# Sheets that contain tellurium: band gap, electron affinity and ionisation energy

The table lists the band gap, electron affinity and ionisation energy of 7 sheets that contain tellurium. All values were calculated with r2SCAN+D3(BJ) in GPAW. Structural relaxation was done separately, with PBE+D3(BJ).

```
crystal                       form  band gap (eV)  electron affinity (eV)  ionisation energy (eV)
Bi2TeSe2                  2 layers           0.98                    4.70                    5.68
BiSbTeSe2  turned 180°, Se over Sb           0.85                    4.58                    5.43
Bi2Te2Se              single layer           1.20                    4.39                    5.58
Bi2Te3     turned 180°, Te over Te           1.10                    4.22                    5.31
Bi3SbTe6              single layer           1.21                    4.18                    5.39
InTe       turned 180°, Te over In           1.24                    4.05                    5.30
InCuTe2               single layer           1.15                    3.66                    4.82
```

A trend links the two properties. When the ionisation energy is higher, the electron affinity is usually larger as well. Compare Bi2Te2Se with BiSbTeSe2. The ionisation energy of Bi2Te2Se is higher, at 5.58 eV against 5.43 eV. But its electron affinity is smaller, at 4.39 eV against 4.58 eV. The 3 crystals that contain selenium have a mean ionisation energy of 5.56 eV. The others have a mean of 5.21 eV.